Films that contain germanium: minimum direct gap, ionisation energy and electron affinity

We calculated the minimum direct gap, ionisation energy and electron affinity of 11 films that contain germanium. The method was HSE06@PBE, and the runs were done in GPAW 26.7.0. The atoms were not relaxed in these runs. That step had been done before, with PBEsol.

| crystal | crystal structure | film | minimum direct gap (eV) | ionisation energy (eV) | electron affinity (eV) |
|---|---|---|---|---|---|
| Si3GeO8(010) | Immm | 9.0 Å | 5.012 | 9.14 | 4.1 |
| SiGeN2O(001) | P2_1 | 4.8 Å | 4.200 | 7.42 | 3.5 |
| GeO2(001) | Pbcn | 9.6 Å | 4.174 | 8.93 | 4.8 |
| Ge2N2O(010) | Cc | 5.4 Å | 4.093 | 7.81 | 3.9 |
| GeS2(110) | I-42d | 9.8 Å | 3.101 | 7.39 | 4.3 |
| HfGeO4(100) | Cmmm | 13.0 Å | 2.843 | 9.23 | 6.4 |
| GeSnO4(001) | P2_1/c | 4.9 Å | 2.608 | 8.67 | 6.2 |
| Si3Ge2Sn(010) | Imm2 | 4.0 Å, H-capped | 2.249 | 5.13 | 2.9 |
| SiGe2(11-20) | P3m1 | 5.9 Å, H-capped | 2.138 | 5.05 | 2.9 |
| Na3AlGeSe(010) | Ima2 | 20.6 Å | 1.194 | 2.86 | 1.9 |
| GeSnTe2(010) | Cm | 8.6 Å | 0.958 | 4.61 | 3.8 |

- Now compare the electron affinity with the ionisation energy. Crystals whose electron affinity is larger mostly have a higher ionisation energy too. This is a tendency, not a strict rule.
- GeS2(110) and Ge2N2O(010) break the pattern. The electron affinity of GeS2(110) is larger: 4.3 eV against 3.9 eV. But its ionisation energy is lower: 7.39 eV against 7.81 eV.
- One more exception involves GeSnO4(001) and Si3GeO8(010). On electron affinity, GeSnO4(001) is ahead with the larger value: 6.2 eV against 4.1 eV. On ionisation energy, though, GeSnO4(001) comes out lower: 8.67 eV against 9.14 eV.